For 12 crystals that contain barium, we calculated the mean nearest-neighbour distances with PBE, using SIESTA. The results are collected in the table below. Unlike the calculated values, the mean atomic mass comes from the formula rather than from the calculations.

| crystal | structure | mean nearest-neighbour distance (Å) | mean atomic mass (u) |
|---|---|---|---|
| BaAlCuH6 | F-43m | 1.9474 | 25.99 |
| Ba3MgNb2O9 | P-3m1 | 2.1843 | 51.07 |
| BaGeO3 | P6_3mc | 2.1438 | 51.59 |
| Ba2TiRuO6 | Amm2 | 2.1414 | 51.96 |
| Ba2TiSnO6 | Pmm2 | 2.1545 | 53.72 |
| Ba2TaFeO6 | P4/mmm | 2.1600 | 60.74 |
| BaZr2PbO6 | P4/mmm | 2.2763 | 62.30 |
| Ba2HfNbO6 | P4/mmm | 2.2450 | 64.21 |
| Ba2In2O5 | I4/mmm | 2.3098 | 64.92 |
| Ba2In2O5 | Ima2 | 2.2519 | 64.92 |
| Ba2NbBiO6 | P4/mmm | 2.2740 | 67.25 |
| Ba3P4 | Fdd2 | 2.6848 | 76.56 |

The mean nearest-neighbour distance ranges from 1.9474 Å for BaAlCuH6 to 2.6848 Å for Ba3P4. As a rule, though not a strict one, the mean nearest-neighbour distance increases along with the mean atomic mass. Compare Ba2TiRuO6 and Ba3MgNb2O9. Ba2TiRuO6 has the higher mean atomic mass, 51.96 u against 51.07 u, yet the mean nearest-neighbour distance of Ba2TiRuO6, at 2.1414 Å, is smaller than the 2.1843 Å of Ba3MgNb2O9.